# Crystals of the Cu3Au type: lattice parameter a and density from calculations

What you see in the table are the lattice parameter a and density of 6 crystals of the Cu3Au type, calculated with PBE using VASP. The column with the mean atomic mass needs no calculation at all. You can read it off the formula.

```
crystal,mean atomic mass (u),a (Å),density (g/cm³)
CsBe3,39.99,4.603,2.67
TiPt3,158.28,3.948,17.10
Ta3N,139.21,3.973,14.74
OsSb3,138.88,4.476,10.29
Ca3Zr,52.86,5.160,2.56
Sr3Ir,113.77,5.029,5.94
```

If you scan the lattice parameter a column, the top value belongs to Ca3Zr with 5.160 Å and the bottom value to TiPt3 with 3.948 Å. In general, a higher density comes with a smaller lattice parameter a in this table, with some exceptions. One pair that breaks the pattern is Sr3Ir and CsBe3. The density of Sr3Ir is 5.94 g/cm³ and that of CsBe3 is 2.67 g/cm³, yet the lattice parameter a of Sr3Ir, 5.029 Å, is larger than the 4.603 Å of CsBe3.